# Calculated band gap and ionisation energy of films that contain phosphorus

This table contains the band gap and ionisation energy of 8 films that contain phosphorus. All values were obtained from calculations with MS2 in GPAW. Structural relaxation had been carried out beforehand with PBE, and the resulting structures were used without further change.

| crystal | crystal structure | film | band gap (eV) | ionisation energy (eV) |
|---|---|---|---|---|
| Al2GaAs2P(010) | Cm | 10.0 Å | 1.158 | 5.598 |
| GaP(110) | zinc blende | 11.7 Å | 1.412 | 5.602 |
| Ga2AsP(100) | Pmn2_1 | 5.9 Å | 1.163 | 5.675 |
| Na3PSe4(100) | P-42_1c | 11.1 Å | 2.022 | 5.708 |
| AlGa2P3(010) | Imm2 | 11.7 Å | 1.449 | 5.803 |
| Al4GaAs2P3(100) | Imm2 | 7.9 Å | 1.651 | 5.816 |
| AlP(110) | zinc blende | 7.8 Å | 1.831 | 6.099 |
| Al2GaP3(11-20) | P3m1 | 3.9 Å | 2.520 | 6.203 |

In most cases, a larger band gap is accompanied by a higher ionisation energy. The tendency does not hold for Na3PSe4(100) and Al4GaAs2P3(100). The band gap is 2.022 eV for Na3PSe4(100) and 1.651 eV for Al4GaAs2P3(100), but the ionisation energy of Na3PSe4(100), 5.708 eV, is lower than the 5.816 eV of Al4GaAs2P3(100). Among these crystals, the band gap is largest for Al2GaP3(11-20) (2.520 eV) and smallest for Al2GaAs2P(010) (1.158 eV). Among the 3 crystals that contain arsenic, the band gap averages 1.324 eV, whereas the remaining crystals average 1.847 eV.